### Films with (10-10) faces: work function and density of states near the Fermi level

The work function and density of states near the Fermi level given here for 8 films with (10-10) faces came from LDA calculations run in Quantum ESPRESSO. Relaxed structures were taken from prior PBE calculations.

| crystal | crystal structure | film | work function (eV) | DOS within 0.2 eV of the Fermi level (states/eV per atom) |
|---|---|---|---|---|
| VMoN2(10-10) | P-3m1 | 7.3 Å | 4.81 | 0.7 |
| VN(10-10) | NiAs type | 9.5 Å | 4.61 | 0.6 |
| CoAuAs2(10-10) | P-3m1 | 13.3 Å | 4.97 | 0.6 |
| AlNi(10-10) | R-3m | 8.7 Å | 4.62 | 0.6 |
| Ta2N(10-10) | CdI2 type | 13.4 Å | 4.25 | 0.6 |
| NbN(10-10) | NiAs type | 10.3 Å | 3.96 | 0.5 |
| TiNb2CN2(10-10) | P-3m1 | 10.7 Å | 4.34 | 0.4 |
| WC(10-10) | NiAs type | 12.6 Å | 4.97 | 0.3 |

The work function and the density of states near the Fermi level showed no clear relation in this table.